Crystals that contain palladium: maximum atomic spin moment and bulk modulus

We compute the maximum atomic spin moment and bulk modulus of 11 crystals that contain palladium with r2SCAN, using the unnamed plane-wave code, and collect the results in the table. Unlike the other columns, the mean atomic mass depends only on the formula.

```
crystal	structure	max. spin moment of an atom (μB)	bulk modulus (GPa)	mean atomic mass (u)
Ni7Pd	Fm-3m	0.87	198.23	65
Cr2Pd3Pt3	Fmmm	3.28	195.31	126
CrPdPt3	Cm	3.28	216.37	149
Cr2Pd3Pt5	Pm	3.33	207.70	140
Cr2Pd5Pt	I4/mmm	3.40	171.77	104
CrPd3Pt	Cm	3.42	183.56	113
FeNiPd2	P4/mmm	3.49	191.98	82
CrPd4	I4/m	3.49	169.22	96
Mn4Co3Pd	P4/mmm	3.68	178.48	63
MnFePd6	Fm-3m	4.16	175.28	94
MnPdSb	half-Heusler	4.19	102.74	94
```

The table places CrPdPt3 at the top in bulk modulus, with 216.37 GPa, and MnPdSb at the bottom, with 102.74 GPa. Crystals with a larger maximum atomic spin moment mostly have a lower bulk modulus. FeNiPd2 and Cr2Pd5Pt run against this tendency: FeNiPd2 has the larger maximum atomic spin moment of the two (3.49 μB against 3.40 μB), yet its bulk modulus, 191.98 GPa, is higher than that of Cr2Pd5Pt, 171.77 GPa. The tendency also fails for MnFePd6 and CrPd4. Here MnFePd6 reaches 4.16 μB in maximum atomic spin moment against 3.49 μB for CrPd4, so its maximum atomic spin moment is larger, yet its bulk modulus is higher, with 175.28 GPa against 169.22 GPa. The mean bulk modulus reaches 152.17 GPa among the 3 crystals that contain manganese and 191.77 GPa among the rest. MnFePd6 and MnPdSb have nearly the same maximum atomic spin moment (4.16 μB and 4.19 μB) but clearly different values of the bulk modulus (175.28 GPa and 102.74 GPa).